The table below collects the calculated minimum direct gaps of 9 crystals that contain indium, obtained with LAK in VASP 6.6.1. All structures had first been relaxed with PBEsol. Only the mean atomic mass was not calculated, since it follows directly from the formula.

```
crystal      structure  minimum direct gap (eV)  mean atomic mass (u)
AlIn4Sb2As3         C2                      0.8                  95.5
In6AsP5             Cm                      1.5                  76.6
InS               Pnnm                      2.4                  73.4
In2S3             P6_1                      2.6                  65.2
GaInP2             R3m                      1.6                  61.6
ScInN2          P4/mmm                      1.7                  46.9
ScInN2        I4_1/amd                      2.7                  46.9
InAlN2           P-6m2                      2.2                  42.5
NbInSi2O8        I-4m2                      3.7                  32.7
```

Of the crystals listed, NbInSi2O8 has the largest minimum direct gap, 3.7 eV, and AlIn4Sb2As3 the smallest, 0.8 eV. As a rule, the mean atomic mass tends to be lower where the minimum direct gap is larger. For In2S3, the minimum direct gap of 2.6 eV exceeds the 1.7 eV of ScInN2 (P4/mmm), yet its mean atomic mass is higher, 65.2 u against 46.9 u, contrary to the trend.